I ran 14 point defects in crystals that contain zinc through the unnamed code at the PBE level. The table gives their outward shift of the neighbours and defect formation energy.

```
crystal	crystal structure	defect	mean outward shift of neighbours (Å)	defect formation energy (eV)
ZnO	wurtzite	Zn vacancy, cell of 35 atoms	0.22	5.254
Zn4Cd3HgSe8	R3m	Zn vacancy (site 2 of 2), cell of 31 atoms	-0.06	3.052
Cu2ZnSnS4	I-4	Sn-on-S antisite, cell of 32 atoms	0.25	2.205
MgZn5O6	P3m1	O vacancy (site 1 of 6), cell of 35 atoms	-0.21	3.693
Zn3Ag3Ge2	Pmm2	Ag vacancy (site 1 of 2), cell of 31 atoms	-0.05	0.281
ZnSnP2	P-4m2	Sn vacancy, cell of 31 atoms	-0.06	4.407
MgZnO2	P-4m2	Mg-on-Zn antisite, cell of 64 atoms	-0.02	-2.318
ZnAlInSe4	I-4	In-on-Al antisite, cell of 35 atoms	0.19	0.862
ZnCdO2	Pmm2	Zn vacancy, +1% biaxial strain in the (100) plane, cell of 31 atoms	0.44	5.280
ZnIn2Se4	I-4	Zn vacancy, −1% biaxial strain in the (001) plane, cell of 34 atoms	-0.15	3.285
Ca3ZnCu2O6	P2/m	O vacancy (site 4 of 4), cell of 23 atoms	-0.13	2.227
MgZn7O8	Pm	O vacancy (site 4 of 8), cell of 31 atoms	-0.15	3.771
Mg2Zn5O7	R3m	Zn-on-Mg antisite (site 1 of 2), cell of 42 atoms	0.02	2.307
ZnRh2O4	spinel	Rh-on-Zn antisite, cell of 56 atoms	0.08	3.274
```

The outward shift of the neighbours ranges from -0.21 Å for the O vacancy in MgZn5O6 to 0.44 Å for the Zn vacancy in ZnCdO2. Sorting by outward shift of the neighbours doesn't put the defect formation energies in any clear order. Of these crystals, 4 contain magnesium. Their mean outward shift of the neighbours is -0.09 Å, against 0.07 Å for the rest.